### Calculated defect formation energy, outward shift of the neighbours, maximum shift of a host atom and maximum gap near the Fermi level of zinc vacancies in crystals that contain tellurium

Below are the defect formation energy, outward shift of the neighbours, maximum shift of a host atom and maximum gap near the Fermi level of 8 zinc vacancies in crystals that contain tellurium. They come from PBEsol calculations in VASP 6.6.1.

```
crystal,crystal structure,defect,defect formation energy (eV),mean outward shift of neighbours (Å),max. shift of a host atom (Å),max. gap near the Fermi level (eV)
Zn3Te2Se,P3m1,"Zn vacancy (site 4 of 6), cell of 35 atoms",1.91,-0.236,0.268,0.46
Zn5TeSeS3,Imm2,"Zn vacancy (site 2 of 5), cell of 29 atoms",1.98,-0.328,0.549,0.27
Zn3CdTe4,P3m1,"Zn vacancy (site 2 of 3), cell of 31 atoms",2.15,-0.151,0.221,1.02
Zn4CdTe4Se,R3m,"Zn vacancy (site 1 of 4), cell of 29 atoms",2.23,-0.175,0.196,0.42
Zn3HgTe2Se2,Pmm2,"Zn vacancy (site 3 of 3), cell of 31 atoms",2.37,-0.169,0.259,0.36
MgZn2Te3,P3m1,"Zn vacancy (site 1 of 2), cell of 23 atoms",2.38,-0.138,0.352,1.29
ZnCdTeSe,P3m1,"Zn vacancy, cell of 35 atoms",2.46,-0.180,0.260,0.67
Zn5Te3Se2,R3m,"Zn vacancy (site 1 of 5), cell of 29 atoms",2.53,-0.081,0.275,1.03
```

The outward shift of the neighbours ranges from -0.328 Å for the Zn vacancy in Zn5TeSeS3 to -0.081 Å for the Zn vacancy in Zn5Te3Se2. A trend links the two properties. When the outward shift of the neighbours is larger, the maximum gap near the Fermi level is usually larger as well. Compare the Zn vacancy in Zn3HgTe2Se2 with the Zn vacancy in Zn3Te2Se. The outward shift of the neighbours of the Zn vacancy in Zn3HgTe2Se2 is larger, at -0.169 Å against -0.236 Å. But its maximum gap near the Fermi level is smaller, at 0.36 eV against 0.46 eV. Neutral defects are assumed throughout. Energies refer to the pure elements as the source and sink of atoms.